The longitudinal speed of sound and estimated Vickers hardness of crystals that contain aluminium

This table gives the longitudinal speed of sound and estimated Vickers hardness for 13 crystals that contain aluminium. The values come from calculations with PET-MAD-S 1.6, done in UPET. The mean atomic mass is not a result of the calculations. It follows from the formula.

```
crystal            longitudinal speed of sound (km/s)  estimated Vickers hardness (GPa)  mean atomic mass (u)
Al5InAs5P (Pm)                                   5.49                               5.7                 54.61
Al2GaSb3 (P3m1)                                  4.31                               4.0                 81.49
Al4In2Sb4AsP (Cm)                                4.45                               4.0                 77.54
Al2InSb3 (P3m1)                                  4.10                               3.6                 89.01
Al3GaSb3As (Pm)                                  4.64                               4.6                 73.86
AlInSbP (Cm)                                     4.62                               4.3                 73.63
AlGa3P2N2 (Cm)                                   6.68                               9.3                 40.76
Al4SbAsP2 (Amm2)                                 6.01                               5.8                 45.82
Al3InSb2P2 (Cm)                                  5.07                               4.8                 62.65
Al6GaSbAs6 (Cm)                                  5.35                               5.7                 57.35
Al3SbAsP (P3m1)                                  5.63                               5.4                 51.43
AlGa2AsN2 (P3m1)                                 6.21                               8.6                 44.89
Al3GaInAs5 (R3m)                                 5.04                               5.5                 64.01
```

The longitudinal speed of sound ranges from 4.10 km/s for Al2InSb3 to 6.68 km/s for AlGa3P2N2. Crystals with a higher longitudinal speed of sound mostly have a lower mean atomic mass. There are exceptions.

Al3GaSb3As and AlInSbP go against this tendency. The longitudinal speed of sound of Al3GaSb3As is higher, 4.64 km/s against 4.62 km/s. Yet its mean atomic mass is higher, 73.86 u against 73.63 u. If only the 9 crystals that contain antimony are counted, the mean longitudinal speed of sound is 4.91 km/s. The other crystals give a mean of 5.86 km/s.